For 10 crystals of four elements, I calculated the minimum direct gap and volume per atom with PBE in VASP 6.6.1, and the results are in the table below.

```
crystal     structure  minimum direct gap (eV)  volume per atom (Å³)
HfSi2PbO8        Pmmm                      0.3                  11.0
NbCuWO6            R3                      0.7                  12.3
CsYTi2O6       P4/mmm                      1.7                  12.5
Al2In3BN6        P3m1                      0.5                  12.5
Zr2HfSi3C6       P31m                      1.0                  13.4
NbInPb2O6      P4/mmm                      1.8                  14.2
AlGa5As3P3         Pm                      1.0                  22.2
SrGaSnH          P3m1                      0.4                  22.6
CdHSeCl        P6_3mc                      1.7                  24.5
Al6Sb3As2P       P31m                      0.2                  26.3
```

Between the volume per atom and the minimum direct gap there is no clear connection in these results. NbInPb2O6 has the largest minimum direct gap in the table, at 1.8 eV, and Al6Sb3As2P the smallest, at 0.2 eV. NbCuWO6 and CsYTi2O6 have nearly the same volume per atom (12.3 Å³ and 12.5 Å³), but clearly different values of the minimum direct gap: 0.7 eV against 1.7 eV.